Listed below are 18 point defects in crystals that contain yttrium together with their change in volume per atom and distance to the site's neighbours. Each value comes from a calculation with SevenNet-l3i5 in SevenNet 0.13.0.

| crystal | crystal structure | defect | change in volume (%) | mean distance to neighbours (Å) |
|---|---|---|---|---|
| La3YO6 | P3m1 | F-doped, cell of 30 atoms | 0.3 | 2.520 |
| YScN2 | C2/m | 25% C | 1.7 | 2.417 |
| Y2ScAlN4 | R3m | C-doped, cell of 32 atoms | 0.9 | 2.310 |
| YAlGa4N6 | P3m1 | 5.56% C | 0.3 | 1.968 |
| LuYF6 | P2/m | Zr-doped, cell of 32 atoms | 1.0 | 2.223 |
| LaYTa2O8 | P2 | 12.5% Cl | 16.5 | 2.499 |
| LaLuY2O6 | Pm | Hf-doped, cell of 30 atoms | −1.4 | 2.199 |
| YNi2B2C | I4/mmm | 10% Mn | 0.2 | 2.099 |
| CsCaYTe3 | Cmcm | S-doped, cell of 36 atoms | −1.0 | 2.724 |
| YAlO3 | R32 | 25% Ti | −4.9 | 2.118 |
| YSi2 | I4_1/amd | Sb-doped, cell of 54 atoms | 1.5 | 2.687 |
| LiYS2 | R-3m | 14.3% Ti | −2.6 | 2.547 |
| YGaO3 | Pnma | S-doped, cell of 40 atoms | 2.9 | 2.420 |
| La2Y2N3F3 | Pm | 25% Sr | 0.2 | 2.649 |
| YOs2 | P6_3/mmc | 8.33% Hf | −0.6 | 3.141 |
| YZrHf2 | Pmm2 | 12.5% W | −1.7 | 3.243 |
| YScGa4N6 | Cm | 8.33% Zn | 0.7 | 2.041 |
| YScTa2O8 | P2 | 6.25% F | 1.3 | 2.245 |

The largest change in volume per atom in the table belongs to LaYTa2O8 with 12.5% Cl (16.5 %), and the smallest belongs to YAlO3 with 25% Ti (−4.9 %). The change in volume per atom does not follow the distance to the site's neighbours in any clear way across this set. F-doped La3YO6 and LaYTa2O8 with 12.5% Cl have nearly the same distance to the site's neighbours (2.520 Å and 2.499 Å), yet their values of change in volume per atom differ clearly: 0.3 % and 16.5 %.